## Computed gap between filled and empty levels, substitution energy and maximum atomic spin moment, arsenic-doped crystals

GPAW was used with PBEsol to calculate the gap between filled and empty levels, substitution energy and maximum atomic spin moment of the 10 arsenic-doped crystals tabulated below.

| crystal | crystal structure | defect | gap between filled and empty levels (eV) | substitution energy (eV) | max. spin moment of an atom (μB) |
|---|---|---|---|---|---|
| Ga2TeSe2 | I4_1md | As-doped, cell of 30 atoms | 0.20 | 1.4 | 0.29 |
| K3SbTe4 | I-43m | As-doped, cell of 32 atoms | 0.00 | 1.6 | 0.25 |
| SiGeS4 | I-4 | As-doped, cell of 30 atoms | 0.52 | 1.8 | 0.28 |
| VTl3Se4 | I-43m | As-doped, cell of 32 atoms | 0.00 | 2.0 | 0.14 |
| NaInSe2 | R-3m | As-doped, cell of 28 atoms | 0.00 | 2.2 | 0.13 |
| CaY2Te2Se2 | P2/m | As-doped, cell of 28 atoms | 0.17 | 2.5 | 0.21 |
| Mg4TeSe3 | P-43m | As-doped, cell of 32 atoms | 0.00 | 2.8 | 0.21 |
| MgCd2S3 | P3m1 | As-doped, cell of 24 atoms | 0.00 | 3.2 | 0.24 |
| BiFeO3 | R3c | As-doped, cell of 30 atoms | 0.10 | 4.3 | 3.61 |
| Mg4ZnO5 | C2/m | As-doped, cell of 30 atoms | 0.20 | 9.4 | 0.26 |

On the whole, gap between filled and empty levels and maximum atomic spin moment rise together: where the gap between filled and empty levels is larger, the maximum atomic spin moment tends to be larger as well. The trend does not hold for As-doped CaY2Te2Se2 and As-doped K3SbTe4. Although As-doped CaY2Te2Se2 has the larger gap between filled and empty levels of the two (0.17 eV versus 0.00 eV), its maximum atomic spin moment of 0.21 μB is smaller than that of As-doped K3SbTe4 (0.25 μB). At 3.61 μB, the maximum atomic spin moment of As-doped BiFeO3 is the largest in the table, whereas that of As-doped NaInSe2, at 0.13 μB, is the smallest.